### Calculated maximum atomic spin moment, density and volume per atom for crystals of the Cu3Au type

We calculated the maximum atomic spin moment, density and volume per atom of 9 crystals of the Cu3Au type with rSCAN, using VASP. The results are collected in the table. The mean atomic mass needed no calculation beyond the formula.

```
crystal  max. spin moment of an atom (μB)  mean atomic mass (u)  density (g/cm³)  volume per atom (Å³)
FePt3                                3.50                   160            18.09                  14.7
CoPd3                                2.24                    95            11.16                  14.1
Ni3Pt                                0.84                    93            12.99                  11.9
Fe3Pt                                3.04                    91            11.53                  13.1
InNi3                                0.33                    73             9.56                  12.6
Co3Pd                                2.00                    71             9.84                  12.0
InFe3                                2.69                    71             8.49                  13.8
FeCo3                                2.86                    58             8.79                  11.0
FeNi3                                3.15                    58             8.92                  10.8
```

As a tendency, a larger volume per atom went with a higher mean atomic mass in this table. An exception to this was found in InFe3 compared with Ni3Pt: 13.8 Å³ against 11.9 Å³ for the volume per atom, which is larger for InFe3, but 71 u against 93 u for the mean atomic mass, which is lower for InFe3. Of the crystals in the table, FePt3 had the largest volume per atom (14.7 Å³) and FeNi3 the smallest volume per atom (10.8 Å³). Averaged over the 3 crystals that contain nickel, the volume per atom was 11.8 Å³. For the remaining crystals the mean was 13.1 Å³.